## Minimum direct gaps of crystals of space group P3m1 that contain oxygen

For this exercise we computed the minimum direct gaps of 9 crystals of space group P3m1 that contain oxygen with HSE06, using VASP 6.6.1, and collected the results in the following table. All calculations start from structures that were relaxed with r2SCAN in a previous step. Unlike the other columns, the mean atomic mass was not calculated but simply follows from the formula of each crystal.

```
crystal    minimum direct gap (eV)  mean atomic mass (u)
LaLuO3                       5.949                 72.38
CaZn5O6                      2.453                 38.58
Y3ScO6                       5.858                 40.77
LaScO3                       5.366                 46.37
La2YSc3O9                    4.701                 43.04
LaYO3                        6.001                 55.16
ScInO3                       3.637                 41.55
ZrHfSnO6                     4.638                 53.82
LaAlO3                       4.174                 42.78
```

- There is a general tendency in the table for the minimum direct gap to increase as the mean atomic mass increases.
- Contrary to this tendency, ZrHfSnO6 has a higher mean atomic mass than Y3ScO6 (53.82 u against 40.77 u), while its minimum direct gap is smaller (4.638 eV against 5.858 eV).
- In mean atomic mass, Y3ScO6 and ScInO3 hardly differ (40.77 u against 41.55 u). In minimum direct gap, however, they do: 5.858 eV for Y3ScO6, 3.637 eV for ScInO3.